### Calculated density and lattice parameter a for crystals of space group P4/mmm that contain sulfur

This table gives calculated density and lattice parameter a for 8 crystals of space group P4/mmm that contain sulfur. All values come from rSCAN calculations that we run in VASP.

| crystal | density (g/cm³) | a (Å) |
|---|---|---|
| Pb2SeS | 7.833 | 4.2875 |
| Pb2TeS | 7.705 | 4.4387 |
| CdPbTeS | 7.112 | 4.3826 |
| Cd2SeS | 6.417 | 3.9463 |
| Sn2TeS | 5.740 | 4.3300 |
| Ga2TeS | 5.681 | 3.9514 |
| Sn2SeS | 5.602 | 4.1796 |
| Ge2SeS | 5.075 | 3.8994 |

Most crystals follow one pattern here: the larger the lattice parameter a, the higher the density. Compared with Pb2SeS, CdPbTeS goes against the trend. It has a larger lattice parameter a, 4.3826 Å instead of 4.2875 Å, and still its density of 7.112 g/cm³ is lower than the 7.833 g/cm³ of Pb2SeS. Taking the 3 crystals that contain lead as one group, we obtain a mean lattice parameter a of 4.3696 Å. The other crystals give 4.0613 Å.